Using GPAW with PBE, I obtained the minimum optical phonon frequency, Fermi velocity, formation energy and maximum zone-centre phonon frequency without LO shift of 6 crystals of space group P4/mmm that contain iridium, listed in the table below.

| crystal | min. optical phonon at Γ (cm⁻¹) | mean Fermi velocity (×10⁵ m/s) | formation energy (eV/atom) | max. phonon at Γ, no LO shift (cm⁻¹) |
|---|---|---|---|---|
| IrRu | 149.77 | 6.656 | -0.029 | 168.36 |
| TaIr | 119.82 | 6.282 | -0.579 | 172.07 |
| CuIr | 155.31 | 3.334 | 0.280 | 237.03 |
| AlCo2Ir | 150.10 | 2.755 | -0.199 | 312.56 |
| Al2RhIr | 117.76 | 4.518 | -0.981 | 410.23 |
| CoIrSi2 | 81.13 | 3.083 | -0.329 | 430.42 |

There is a general tendency for the formation energy to be higher when the minimum optical phonon frequency is higher. The tendency does not hold for TaIr and CoIrSi2. The minimum optical phonon frequency of TaIr is higher (119.82 cm⁻¹, against 81.13 cm⁻¹ for CoIrSi2). Its formation energy is lower (-0.579 eV/atom, against -0.329 eV/atom). Of the crystals in the table, CuIr has the highest formation energy (0.280 eV/atom) and Al2RhIr the lowest (-0.981 eV/atom).